Calculated effective electron mass and minimum direct gap for sheets that contain sulfur

Using GPAW with r2SCAN, the effective electron mass and minimum direct gap were calculated for 6 sheets that contain sulfur, and the results are collected in the table below. Before these calculations, the crystal structures were relaxed with r2SCAN+D3(BJ), which is another method.

| crystal | form | electron mass (mₑ) | minimum direct gap (eV) |
|---|---|---|---|
| WSeS | single layer | 0.328 | 1.845 |
| HfS2 | 3 layers | 0.470 | 2.297 |
| PtSnS4 | 2 layers | 0.496 | 1.582 |
| Ga2In2Se3S | single layer | 0.178 | 2.270 |
| Mo2SeS3 | single layer | 0.473 | 1.728 |
| Sn4TeSe4S3 | 2 layers | 0.323 | 0.966 |

PtSnS4 has the largest effective electron mass in the table (0.496 mₑ), while the smallest effective electron mass belongs to Ga2In2Se3S (0.178 mₑ). Knowing the minimum direct gap of a crystal here does not say much about its effective electron mass.